### Formation energy, density, shear modulus and elastic constant C33 of crystals of space group P-3m1

The table gives formation energy, density, shear modulus and elastic constant C33 for 11 crystals of space group P-3m1, calculated with PET-MAD-S 1.6 in UPET 0.3.1.

| crystal | formation energy (eV/atom) | density (g/cm³) | shear modulus (GPa) | C33 (GPa) |
|---|---|---|---|---|
| LiIn2Cu3 | 0.07 | 6.6 | 12.9 | 133 |
| TaMo2 | −0.10 | 12.6 | 83.2 | 274 |
| Ge3Se2S | −0.15 | 5.2 | 36.2 | 86 |
| Hf2TiSi3 | −0.55 | 7.6 | 47.1 | 146 |
| Cd2PbSe3 | −0.66 | 7.4 | 26.8 | 91 |
| BaCaGa4P4 | −0.78 | 4.3 | 50.4 | 121 |
| TaMoN2 | −0.80 | 12.2 | 183.6 | 568 |
| HfTa2N3 | −1.31 | 14.7 | 99.7 | 358 |
| CsTlI2 | −1.37 | 4.9 | 4.9 | 21 |
| Zr2MoN3 | −1.39 | 7.7 | 87.2 | 381 |
| KInBr2 | −1.43 | 3.6 | 7.4 | 31 |

Where the shear modulus is higher, the elastic constant C33 is mostly higher too. The tendency fails for Ge3Se2S and LiIn2Cu3: shear modulus 36.2 GPa against 12.9 GPa, elastic constant C33 86 GPa against 133 GPa. The crystal with the higher shear modulus, Ge3Se2S, has the lower elastic constant C33. Split by whether they contain nitrogen, the crystals give mean elastic constants C33 of 436 GPa for the 3 that do and 113 GPa for the others. At the ends of the elastic constant C33 range stand CsTlI2, with 21 GPa, and TaMoN2, with 568 GPa.